**Computed elastic constant C12, maximum zone-centre phonon frequency without LO shift and longitudinal speed of sound: crystals of two elements**

Using the unnamed code with LDA, we computed elastic constant C12, maximum zone-centre phonon frequency without LO shift and longitudinal speed of sound for 12 crystals of two elements. The values follow.

| crystal | C12 (GPa) | max. phonon at Γ, no LO shift (cm⁻¹) | longitudinal speed of sound (km/s) |
|---|---|---|---|
| VB (rock salt) | 82.0 | 662 | 9.298 |
| ZnO (wurtzite) | 138.6 | 553 | 6.044 |
| VN (rock salt) | 177.6 | 409 | 9.764 |
| LiAg7 (Fm-3m) | 106.3 | 296 | 4.150 |
| Zn2Si (antifluorite) | 79.7 | 258 | 4.690 |
| MnFe (CsCl type) | 249.0 | 243 | 7.043 |
| CoPt7 (Fm-3m) | 248.5 | 217 | 4.525 |
| TiPt3 (Cu3Au type) | 221.4 | 182 | 5.034 |
| Zn2Ge (antifluorite) | 73.6 | 174 | 3.856 |
| NbPt3 (Cu3Au type) | 240.9 | 174 | 4.760 |
| MoPb2 (P6_222) | 70.9 | 163 | 3.636 |
| ThPt3 (Cu3Au type) | 173.5 | 151 | 3.899 |

Crystals whose longitudinal speed of sound is higher tend to have a higher maximum zone-centre phonon frequency without LO shift as well. An exception: TiPt3 has the higher longitudinal speed of sound (5.034 km/s against 4.150 km/s for LiAg7) but a lower maximum zone-centre phonon frequency without LO shift (182 cm⁻¹ against 296 cm⁻¹). In a further exception, the longitudinal speed of sound of NbPt3 is higher than that of CoPt7, 4.760 km/s against 4.525 km/s, while its maximum zone-centre phonon frequency without LO shift is lower, 174 cm⁻¹ against 217 cm⁻¹. Of all entries, VN has the highest longitudinal speed of sound, at 9.764 km/s, and MoPb2 the lowest, at 3.636 km/s.